Formation energy, shear modulus and volume per atom in crystals of four elements

MACE 0.3.16 calculations with MACE-MPA-0 provided the formation energy, shear modulus and volume per atom of the 12 crystals of four elements in the table.

| crystal | structure | formation energy (eV/atom) | shear modulus (GPa) | volume per atom (Å³) |
|---|---|---|---|---|
| AlGa2BSb4 | Pm | 0.05 | 26.18 | 26.75 |
| Sc2TaNbO8 | P1 | -3.24 | 69.40 | 12.12 |
| KLi3Nb4O12 | R3 | -2.59 | 33.58 | 12.04 |
| SrTiAl2O6 | P-3m1 | -2.92 | 53.49 | 11.54 |
| Si2Ge3Sn2C | Fmm2 | 0.23 | 21.32 | 21.42 |
| Co2PdRuSi8 | P2/m | -0.37 | 35.57 | 14.26 |
| YScGa2O6 | P2_1/c | -2.71 | 59.72 | 12.17 |
| Pd16SbPI2 | I-4 | -0.13 | 21.46 | 17.24 |
| LaZnNiSi | Cmmm | -0.61 | 41.59 | 19.10 |
| ScTaPb2O6 | Amm2 | -2.51 | 52.05 | 14.29 |
| Cr2Mo2CN3 | P-3m1 | -0.34 | 171.49 | 9.32 |
| Hf2TiSi3O12 | P2 | -3.17 | 23.65 | 16.04 |

Where the volume per atom is larger, the shear modulus is mostly lower. ScTaPb2O6 and KLi3Nb4O12 are one exception. ScTaPb2O6 has the larger volume per atom of the two, 14.29 Å³ compared with 12.04 Å³, while its shear modulus, 52.05 GPa, is higher than that of KLi3Nb4O12, 33.58 GPa. In addition, AlGa2BSb4 has a larger volume per atom than Pd16SbPI2 (26.75 Å³ and 17.24 Å³, respectively) but a higher shear modulus (26.18 GPa and 21.46 GPa, respectively), which constitutes a further exception. The highest and lowest values of the shear modulus are those of Cr2Mo2CN3 (171.49 GPa) and Si2Ge3Sn2C (21.32 GPa).